We ran r2SCAN calculations in GPAW 26.7.0 for 13 crystals of space group P3m1, and the table gives their minimum direct gaps. The geometries were taken from an earlier relaxation with PBEsol. The mean atomic mass needs no calculation, since the formula already fixes it.

| crystal | minimum direct gap (eV) | mean atomic mass (u) |
|---|---|---|
| GaIn3N4 | 0.25 | 58.8 |
| ZnHgTeSe | 0.26 | 118.1 |
| Al2Ga3InAs6 | 0.72 | 69.0 |
| ScIn3N4 | 0.90 | 55.7 |
| YGa4InN6 | 1.16 | 47.2 |
| AlGa4InN6 | 1.35 | 42.1 |
| Ga3AsP2 | 1.77 | 57.7 |
| Li3Ag3I5Br | 2.12 | 88.2 |
| ScB3N4 | 2.22 | 16.7 |
| ScBN2 | 2.34 | 20.9 |
| Al3AsP2 | 2.90 | 36.3 |
| Mg3Se2S | 3.38 | 43.8 |
| LaAlO3 | 3.38 | 42.8 |

GaIn3N4 and Ga3AsP2 have nearly the same mean atomic mass (58.8 u and 57.7 u) but clearly different minimum direct gaps: 0.25 eV and 1.77 eV. There is a tendency for the minimum direct gap to be smaller in crystals whose mean atomic mass is higher. The tendency does not hold for Li3Ag3I5Br and ScIn3N4. The mean atomic mass of Li3Ag3I5Br is higher, at 88.2 u against 55.7 u, but its minimum direct gap is larger: 2.12 eV against 0.90 eV. For the 5 crystals that contain indium, the mean minimum direct gap is 0.88 eV. For all other crystals it is 2.30 eV.